## Minimum direct gaps: crystals of two elements

We calculated the minimum direct gaps of 10 crystals of two elements with revPBE, using GPAW. The table collects the results. The geometries come from an earlier relaxation with PBEsol, not from the method used for the values. The mean atomic mass is read off the formula. It is not an output of the calculations.

| crystal | structure | mean atomic mass (u) | minimum direct gap (eV) |
|---|---|---|---|
| CsCl | CsCl type | 84.2 | 5.513 |
| HfO2 | P2_1/c | 70.2 | 4.205 |
| HfO2 | rutile | 70.2 | 4.091 |
| TiO2 | P6_222 | 26.6 | 3.399 |
| CaH2 | fluorite | 14.0 | 3.017 |
| Ta2O5 | Cmmm | 63.1 | 2.853 |
| CaH2 | rutile | 14.0 | 2.936 |
| B6O | R-3m | 11.6 | 1.901 |
| BaCl2 | P-62m | 69.4 | 4.707 |
| CaH2 | Pnma | 14.0 | 3.825 |

The minimum direct gap ranges from 1.901 eV for B6O up to 5.513 eV for CsCl. Crystals with a higher mean atomic mass mostly have a larger minimum direct gap too. Compare Ta2O5 and CaH2 (Pnma). The mean atomic mass of Ta2O5 is higher, 63.1 u against 14.0 u, but its minimum direct gap is smaller: 2.853 eV against 3.825 eV.